## Calculated density and mean nearest-neighbour distance of crystals of the CsCl type

Below are calculated values of density and mean nearest-neighbour distance for 9 crystals of the CsCl type. The calculations used PET-OMAD-S in UPET. The mean atomic mass is not a calculated result. It follows from the formula.

```
crystal,mean atomic mass (u),density (g/cm³),mean nearest-neighbour distance (Å)
LiCl,21,2.1,2.7970
CsH,67,4.3,3.2317
CuRu,82,11.0,2.5265
KI,83,3.7,3.6602
GaPd,88,10.2,2.6520
IrSi,110,13.9,2.5753
AlAu,112,11.6,2.7500
TiW,116,12.4,2.7204
SnSb,120,7.7,3.2339
```

KI has the largest mean nearest-neighbour distance in the table, at 3.6602 Å. CuRu has the smallest, at 2.5265 Å. The mean nearest-neighbour distance tends to fall as the density rises. Some crystals do not follow this. AlAu has a higher density than GaPd, at 11.6 g/cm³ against 10.2 g/cm³. Yet its mean nearest-neighbour distance is larger, at 2.7500 Å against 2.6520 Å.